Below are 9 crystals of two elements with their density of states near the Fermi level and Fermi velocity. The values come from calculations with RPBE, run in Elk 10.4.9. Before these calculations, all crystal structures had been relaxed with PBEsol. The mean atomic mass was not calculated with the other values. It is taken from the formula.

```
crystal  structure  DOS within 0.2 eV of the Fermi level (states/eV per atom)  mean Fermi velocity (×10⁵ m/s)  mean atomic mass (u)
TiS      NiAs type                                                       0.57                             2.8                 39.96
LiHg     CsCl type                                                       0.30                            11.8                103.77
NbN      rock salt                                                       0.48                             8.6                 53.46
TiN      rock salt                                                       0.40                             7.3                 30.94
TaB2        P6/mmm                                                       0.33                             8.8                 67.52
Hf2Cu       I4/mmm                                                       0.49                             4.0                140.18
NiCu          R-3m                                                       0.86                             3.5                 61.12
NbW      CsCl type                                                       0.57                             8.4                138.37
LiIn     CsCl type                                                       0.29                            12.4                 60.88
```

The density of states near the Fermi level and the Fermi velocity tend to run opposite. A higher density of states near the Fermi level usually comes with a lower Fermi velocity. An exception is NbW. It has a higher density of states near the Fermi level than Hf2Cu (0.57 states/eV per atom and 0.49 states/eV per atom), yet a higher Fermi velocity (8.4 ×10⁵ m/s and 4.0 ×10⁵ m/s). Of these crystals, LiIn has the highest Fermi velocity, at 12.4 ×10⁵ m/s. TiS has the lowest Fermi velocity, at 2.8 ×10⁵ m/s.